## Point defects in crystals that contain phosphorus, with maximum shift of a host atom and outward shift of the neighbours

The table lists maximum shift of a host atom and outward shift of the neighbours for 9 point defects in crystals that contain phosphorus. All values were calculated with GFN1-xTB in tblite 0.8.0.

```
crystal     crystal structure                                                                                         defect  max. shift of a host atom (Å)  mean outward shift of neighbours (Å)
GaInP2                    R3m  P vacancy (next to 1 Ga and 3 In), +1.5% biaxial strain in the (0001) plane, cell of 27 atoms                           0.47                                 -0.25
In4AsP3                   R3m      As-on-In antisite (site 2 of 4), +1% biaxial strain in the (0001) plane, cell of 32 atoms                           0.51                                 -0.24
Al3In2P5                  R3m                                              Al-on-In antisite (site 1 of 2), cell of 30 atoms                           0.23                                 -0.21
AlGa5As4P2                 R3                                           As vacancy (next to 1 Al and 3 Ga), cell of 23 atoms                           0.72                                 -0.19
Al2GaAsP2                Imm2                                                            Al-on-Ga antisite, cell of 30 atoms                           0.07                                 -0.07
In8As7P                 I-42m                                               P-on-As antisite (site 2 of 3), cell of 32 atoms                           0.07                                 -0.05
Al3Ga2AsP4                 Cm                                               P-on-Al antisite (site 2 of 3), cell of 30 atoms                           0.26                                  0.03
Al4InAs2P3                R3m                                              As-on-P antisite (next to 4 Al), cell of 40 atoms                           0.06                                  0.05
GaAlP2                  P-4m2                                                            Ga-on-Al antisite, cell of 32 atoms                           0.06                                  0.06
```

A larger outward shift of the neighbours mostly goes with a smaller maximum shift of a host atom here. The trend is not followed by the As vacancy in AlGa5As4P2 and the P vacancy in GaInP2. The outward shift of the neighbours of the As vacancy in AlGa5As4P2 is larger (-0.19 Å, against -0.25 Å for the P vacancy in GaInP2), while the maximum shift of a host atom of the As vacancy in AlGa5As4P2, at 0.72 Å, is larger than the 0.47 Å of the P vacancy in GaInP2.